### Defect formation energy, outward shift of the neighbours and maximum shift of a host atom in a set of point defects in crystals that contain gallium

This table presents the defect formation energy, outward shift of the neighbours and maximum shift of a host atom of 6 point defects in crystals that contain gallium. The values were computed with PBEsol using the unnamed code.

```
crystal     crystal structure                                                      defect  defect formation energy (eV)  mean outward shift of neighbours (Å)  max. shift of a host atom (Å)
GaAlN2                     Cm                   N vacancy (site 4 of 6), cell of 35 atoms                           5.9                                 -0.01                           0.06
AlGa2SbAs2               Imm2        As vacancy (next to 2 Al and 2 Ga), cell of 29 atoms                           3.4                                 -0.40                           0.58
Ga2In3As5                Imm2        As vacancy (next to 3 Ga and 1 In), cell of 29 atoms                           2.7                                 -0.17                           0.98
Ga3As2P                  Imm2  As-on-Ga antisite (next to 2 As and 2 P), cell of 30 atoms                           2.2                                  0.13                           0.20
Nb6AlGa                  Pm-3                         Al-on-Nb antisite, cell of 32 atoms                          -0.5                                  0.02                           0.11
YScGaN3                  P3m1                          Y-on-Ga antisite, cell of 24 atoms                          -2.3                                  0.09                           0.10
```

A higher defect formation energy is usually accompanied by a smaller outward shift of the neighbours in this table. Not every pair follows the trend. The N vacancy in GaAlN2, whose defect formation energy is higher than that of the As vacancy in AlGa2SbAs2 (5.9 eV versus 3.4 eV), has an outward shift of the neighbours of -0.01 Å, which is larger than the -0.40 Å found for the As vacancy in AlGa2SbAs2. A mean outward shift of the neighbours of -0.15 Å is found for the 3 entries that contain arsenic, against 0.03 Å for the rest of the table. All defects considered are neutral, with energies given for atoms exchanged with the pure elements.